Point defects in crystals that contain oxygen: maximum atomic spin moment and gap between filled and empty levels

Each row of the table is one of 7 point defects in crystals that contain oxygen, and the columns give its maximum atomic spin moment and gap between filled and empty levels. The numbers were calculated in VASP 6.6.1 with r2SCAN+rVV10. Before these calculations, all structures had been relaxed with rev-vdW-DF2.

| crystal | crystal structure | defect | max. spin moment of an atom (μB) | gap between filled and empty levels (eV) |
|---|---|---|---|---|
| LiHO | P4/nmm | Mn-doped, cell of 48 atoms | 4.0 | 0.29 |
| CrAlCl2O2 | Pmm2 | Mn-doped, cell of 24 atoms | 3.8 | 0.39 |
| MnH2O2 | C2/m | Bi-doped, cell of 30 atoms | 4.6 | 0.61 |
| Mg3H4O5 | P-3m1 | Mg vacancy (site 2 of 2), cell of 47 atoms | 0.3 | 0.00 |
| SiO2 | I4/mcm | Si vacancy, cell of 23 atoms | 0.8 | 0.32 |
| AlCoBi2O6 | Pmm2 | O vacancy (next to 2 Al), cell of 29 atoms | 2.8 | 0.04 |
| NiH2O2 | P-3m1 | Ni vacancy, +0.75% biaxial strain in the (0001) plane, cell of 44 atoms | 1.7 | 0.00 |

As a rule, the gap between filled and empty levels is larger where the maximum atomic spin moment is larger. This is a tendency, not a strict law. Compare the O vacancy in AlCoBi2O6 with the Si vacancy in SiO2. Although the O vacancy in AlCoBi2O6 has the larger maximum atomic spin moment (2.8 μB, against 0.8 μB), its gap between filled and empty levels of 0.04 eV is smaller than the 0.32 eV of the Si vacancy in SiO2. The maximum atomic spin moment ranges from 0.3 μB for the Mg vacancy in Mg3H4O5 to 4.6 μB for Bi-doped MnH2O2.